Minimum optical phonon frequency and density of crystals that contain gallium

The table below lists the minimum optical phonon frequency and density of 13 crystals that contain gallium, all calculated with PET-OMAD-S+D3(BJ) in UPET 0.3.1.

```
crystal      structure  min. optical phonon at Γ (cm⁻¹)  density (g/cm³)
GaSb          wurtzite                               36            5.792
Ga2InSb3         I-4m2                               39            5.835
GaN           wurtzite                              131            6.215
Al5GaP4N2           Cm                               84            3.051
Al2GaSb3          P3m1                               42            4.838
GaAs          wurtzite                               47            5.464
Sc2GaInN4        P-42m                              136            5.085
AlGa2InAs4       P-4m2                               46            5.162
GaAlSb2            R3m                               43            5.069
Al2GaIn2As5        R3m                               31            4.995
Al2Ga3InN6          Cm                               94            5.560
Al2GaInN4        P-42m                              140            5.252
GaInSb2            R3m                               32            5.848
```

- No clear relation between the minimum optical phonon frequency and the density is apparent in this table.
- Splitting the table into the 7 crystals that contain aluminium and the rest gives mean values of density of 4.847 g/cm³ and 5.707 g/cm³, respectively.
- At the upper end of the range of density lies GaN with 6.215 g/cm³, and at the lower end Al5GaP4N2 with 3.051 g/cm³.